Values of band gaps for 19 crystals that contain oxygen. They were calculated in VASP 6.6.1 with HSE12s. Structures were relaxed with r2SCAN before these calculations. The mean atomic mass is given for reference. It follows directly from the formula.

```
crystal                    mean atomic mass (u)  band gap (eV)
TaRuPb2O6 (P4/mmm)                        79.24            0.0
PbO2 (Pa-3)                               79.73            0.0
HgO (rock salt)                          108.29            0.0
Al2AgAuO4 (P-6m2)                         52.85            1.6
WSiO4 (I4_1md)                            45.99            2.1
Zr2N2O (I4/mmm)                           45.29            2.8
TaFePb2O6 (Pmm2)                          74.72            2.9
Hf2N2O (I4/mmm)                           80.20            3.1
AgBO2 (I-42d)                             37.67            3.2
Fe2O3 (R-3c)                              31.94            3.3
SrSnO3 (cubic perovskite)                 50.87            3.5
LiAl2AgO4 (P-6m2)                         29.10            3.7
SnPbO3 (R-3)                              74.78            4.3
BaSnO3 (R-3)                              60.81            4.7
CaSnO3 (R-3)                              41.36            5.1
La2AlGaO6 (R-3)                           47.05            6.1
La2ScAlO6 (R-3)                           44.58            6.4
NaBO2 (I-42d)                             16.45            8.6
LiBO2 (I-42d)                             12.44            9.6
```

The 3 crystals that contain boron have a mean band gap of 7.1 eV. The others have a mean band gap of 3.1 eV. Band gap and mean atomic mass tend to move in opposite directions. Where the band gap is larger, the mean atomic mass is mostly lower. An example that breaks the trend is SnPbO3, whose band gap of 4.3 eV is larger than the 2.8 eV of Zr2N2O, but whose mean atomic mass of 74.78 u is higher than the 45.29 u of Zr2N2O. La2AlGaO6 and Fe2O3 do not follow the trend either. The band gap of La2AlGaO6 (6.1 eV) is larger than that of Fe2O3 (3.3 eV), but the mean atomic mass of La2AlGaO6 (47.05 u) is higher than the mean atomic mass of Fe2O3 (31.94 u).

Some of these crystals exist only on paper. Calculations of this kind cannot tell which ones can be made.